## Crystals that contain strontium, calculated formation energies

The following table contains calculated formation energies for 11 crystals that contain strontium. The calculations used RPA@r2SCAN as implemented in VASP. Structural relaxation preceded these calculations and was performed with HSE06. The mean atomic mass is not a result of the calculations. It follows from the chemical formula.

| crystal | structure | formation energy (eV/atom) | mean atomic mass (u) |
|---|---|---|---|
| Sr2TaAlO6 | Fm-3m | -3.3941 | 48 |
| Sr2TaAlO6 | P4/mmm | -3.3450 | 48 |
| SrO | rock salt | -3.0339 | 52 |
| SrO | P6_3/mmc | -2.9372 | 52 |
| SrSnO3 | I4/mcm | -2.5405 | 51 |
| SrCaGe2O6 | P4/mmm | -2.4763 | 37 |
| SrCaSn2O6 | P4/mmm | -2.4444 | 46 |
| Sr2MgS3 | P-3m1 | -2.2404 | 49 |
| Sr2LiAuO4 | P4/mmm | -2.0773 | 55 |
| SrNiO2 | Cmcm | -2.0594 | 45 |
| SrS2 | Immm | -1.6929 | 51 |

For these crystals, the mean atomic mass and the formation energy appear unrelated. The highest and lowest values of the formation energy are those of SrS2 (-1.6929 eV/atom) and Sr2TaAlO6 (Fm-3m) (-3.3941 eV/atom).